For 10 single layers, we calculated density of states near the Fermi level and net spin moment per atom with LDA, using CP2K 2026.2. The results are given in the following table.

| crystal | DOS within 0.2 eV of the Fermi level (states/eV per atom) | net moment per atom (μB) |
|---|---|---|
| ZrMnPTe2 | 0.448 | 0.3 |
| CdFePBr | 0.516 | 0.8 |
| V2Se3S | 0.696 | 0.1 |
| Cr3Te4 | 0.505 | 1.4 |
| VS2 | 0.757 | 0.0 |
| MnS2 | 0.378 | 0.9 |
| Cd2FeO6 | 1.105 | 0.0 |
| Cr3S4 | 0.519 | 1.3 |
| CoO2 | 0.690 | 0.3 |
| CrSe2 | 0.825 | 0.7 |

The net spin moment per atom and the density of states near the Fermi level tend to move in opposite directions: a larger net spin moment per atom usually comes with a lower density of states near the Fermi level. An exception is found in Cr3S4 and ZrMnPTe2. The net spin moment per atom is 1.3 μB for Cr3S4 and 0.3 μB for ZrMnPTe2, so Cr3S4 has the larger net spin moment per atom, while its density of states near the Fermi level, 0.519 states/eV per atom, is higher than that of ZrMnPTe2, 0.448 states/eV per atom. Averaged over the 3 crystals that contain chromium, the net spin moment per atom is 1.1 μB. For the remaining crystals the average is 0.3 μB.